## Point defects in crystals that contain zinc: maximum shift of a host atom, outward shift of the neighbours and defect formation energy

Collected here are 15 point defects in crystals that contain zinc together with their maximum shift of a host atom, outward shift of the neighbours and defect formation energy, as calculated in SevenNet with SevenNet-0.

| crystal | crystal structure | defect | max. shift of a host atom (Å) | mean outward shift of neighbours (Å) | defect formation energy (eV) |
|---|---|---|---|---|---|
| Zn5TeC2 | P-62m | C vacancy, −2% biaxial strain in the (0001) plane, cell of 23 atoms | 0.2 | -0.1 | -1.3 |
| MgZn3Hg2S6 | Cm | S vacancy (site 5 of 6), cell of 23 atoms | 0.7 | -0.1 | 1.7 |
| ZnHgS2 | R3m | S vacancy (next to 1 Hg and 3 Zn), cell of 27 atoms | 1.9 | -0.2 | 2.0 |
| Li6ZnCl8 | Fm-3m | Zn-on-Li antisite, cell of 30 atoms | 0.1 | -0.1 | 2.2 |
| Zn6Cd2SeS7 | P3m1 | Cd vacancy (next to 3 S and 1 Se), cell of 47 atoms | 0.3 | -0.3 | 2.6 |
| ZnCd3S4 | Cm | S-on-Cd antisite (site 2 of 3), cell of 32 atoms | 1.3 | 0.2 | 2.8 |
| Zn2SeS | P-4m2 | S vacancy, cell of 31 atoms | 0.9 | -0.1 | 3.7 |
| MgZn3Cd2O6 | Cm | Cd vacancy (site 2 of 2), cell of 35 atoms | 0.3 | 0.1 | 4.0 |
| MgZnO2 | R-3m | Zn vacancy, cell of 27 atoms | 0.1 | 0.1 | 4.1 |
| Mg2ZnCdO4 | P3m1 | Cd vacancy, cell of 31 atoms | 0.3 | 0.1 | 4.1 |
| ZnSiN2 | R3m | N vacancy (next to 3 Si and 1 Zn), −1.2% biaxial strain in the (0001) plane, cell of 27 atoms | 0.3 | -0.2 | 4.2 |
| MgZn5O6 | R3 | O vacancy (site 3 of 4), cell of 23 atoms | 0.2 | -0.2 | 4.6 |
| Mg3Zn2CdO6 | P3m1 | O vacancy (site 6 of 6), cell of 35 atoms | 0.2 | -0.1 | 5.0 |
| MgZnCdO3 | Cmc2_1 | Mg vacancy, cell of 23 atoms | 0.4 | 0.2 | 7.7 |
| BaZnBO3F | P-6 | B vacancy, cell of 27 atoms | 1.2 | -0.2 | 9.1 |

Among these crystals, the C vacancy in Zn5TeC2 has the lowest defect formation energy, -1.3 eV, and the B vacancy in BaZnBO3F the highest, 9.1 eV. In this table, the outward shift of the neighbours and the defect formation energy show no clear relation to each other. If we separate the 7 crystals that contain oxygen from the rest, their mean defect formation energy is 5.5 eV, compared with 2.2 eV for the rest.

Each defect is neutral, and its energy assumes that atoms are exchanged with the pure elements.